Calculated mean nearest-neighbour distance and lattice parameter c of crystals of space group I-42d that contain sulfur

For 9 crystals of space group I-42d that contain sulfur, the mean nearest-neighbour distance and lattice parameter c listed here were calculated with rev-vdW-DF2, using CP2K.

```
crystal  mean nearest-neighbour distance (Å)  c (Å)
GaAuS2                                  2.37  10.75
LiGaS2                                  2.34  10.40
GaCuS2                                  2.31  10.62
LiAlS2                                  2.31  10.23
AlCuS2                                  2.29  10.51
SiS2                                    2.15   8.86
AuBS2                                   2.09   8.98
LiBS2                                   2.06   8.16
CuBS2                                   2.03   9.05
```

As a rule, the mean nearest-neighbour distance tends to be larger where the lattice parameter c is larger. Against this tendency, CuBS2 has a larger lattice parameter c than SiS2 (9.05 Å against 8.86 Å) but a smaller mean nearest-neighbour distance (2.03 Å against 2.15 Å).